This table holds calculated density, density of states near the Fermi level and volume per atom for 9 crystals of space group Imm2. The method is PBE+D3(BJ), and the program is VASP.

```
crystal    density (g/cm³)  DOS within 0.2 eV of the Fermi level (states/eV per atom)  volume per atom (Å³)
InAgBi                 9.8                                                      0.437                 24.37
TiAlPd4I2              7.8                                                      0.734                 19.99
AlB3Sb4                5.0                                                      0.282                 22.83
VTeBrCl                4.9                                                      0.542                 24.80
VBrClO                 3.9                                                      0.348                 19.52
B3SbN4                 3.3                                                      0.215                 13.04
AlB3As2N2              3.3                                                      0.042                 14.92
B4AsN3                 3.1                                                      0.056                 10.87
P2CO5                  2.7                                                      0.184                 11.72
```

Volume per atom ranges from 10.87 Å³ for B4AsN3 to 24.80 Å³ for VTeBrCl. By and large, the crystals with the higher density are also those with the larger volume per atom.

Compare TiAlPd4I2 with VTeBrCl. With 7.8 g/cm³, TiAlPd4I2 has the higher density (against 4.9 g/cm³), yet its volume per atom of 19.99 Å³ is smaller than the 24.80 Å³ of VTeBrCl. The density is set by two quantities: the mean atomic mass and the volume per atom. Their ratio in u/Å³, times 1.6605, is the density in g/cm³.